The bulk modulus, minimum optical phonon frequency and minimum direct gap of 8 crystals that contain tellurium are listed below. They were computed with Quantum ESPRESSO 7.5, using PBEsol.

| crystal | bulk modulus (GPa) | min. optical phonon at Γ (cm⁻¹) | minimum direct gap (eV) |
|---|---|---|---|
| ZnTe (P6_422) | 57 | 41.4 | 0.471 |
| AlAgTe2 (P-4m2) | 51 | 38.5 | 0.543 |
| AuIrTe2 (R-3m) | 89 | 53.5 | 1.099 |
| Mg2TeS (P3m1) | 44 | 59.8 | 1.446 |
| Al2CdTe4 (I-4) | 30 | 50.9 | 1.675 |
| SrMgTe2 (R-3m) | 42 | 82.1 | 2.045 |
| Mg3Te2Se (Imm2) | 40 | 49.0 | 2.105 |
| Sr3Te2Se (P-6m2) | 38 | 52.5 | 2.333 |

At the top of the range in bulk modulus stands AuIrTe2, with 89 GPa. At the bottom stands Al2CdTe4, with 30 GPa. Crystals with a larger minimum direct gap mostly have a lower bulk modulus. There are exceptions. The tendency fails for Mg3Te2Se and Al2CdTe4. Of the two, Mg3Te2Se has the larger minimum direct gap, with 2.105 eV against 1.675 eV. But the bulk modulus of Mg3Te2Se is higher: 40 GPa against 30 GPa.